Computed values of volume per atom, formation energy and net spin moment per atom in crystals that contain cobalt

The workflow computed volume per atom, formation energy and net spin moment per atom for 9 crystals that contain cobalt. It used PBEsol as the method and the unnamed code as the program. The results are collected in the following table.

| crystal | structure | volume per atom (Å³) | formation energy (eV/atom) | net moment per atom (μB) |
|---|---|---|---|---|
| MgCd2CoO4 | Cm | 13.7 | -1.27 | 0.00 |
| ThCo2As2 | P4/nmm | 15.8 | -0.86 | 0.12 |
| Al5Co2Pt3 | Cmmm | 13.2 | -0.78 | 0.13 |
| CoNiPt | P3m1 | 12.3 | 0.02 | 0.92 |
| FeCo2Pd | Pmmm | 11.8 | 0.07 | 1.58 |
| CoNi6Pt | R-3m | 11.2 | 0.09 | 0.69 |
| Co3Au3Sn2 | R-3m | 16.4 | 0.14 | 0.44 |
| MnCoTeC | Pmn2_1 | 13.6 | 0.20 | 0.56 |
| Co3CuAg2Ir6 | Pm | 13.4 | 0.20 | 0.41 |

Sorting by net spin moment per atom gives a rough picture of the volume per atom. Crystals with a larger net spin moment per atom mostly have a smaller volume per atom. Compare Co3Au3Sn2 with MgCd2CoO4. The net spin moment per atom is 0.44 μB for Co3Au3Sn2 and 0.00 μB for MgCd2CoO4, so it is larger for Co3Au3Sn2. The volume per atom is 16.4 Å³ for Co3Au3Sn2 and 13.7 Å³ for MgCd2CoO4, which is larger for Co3Au3Sn2.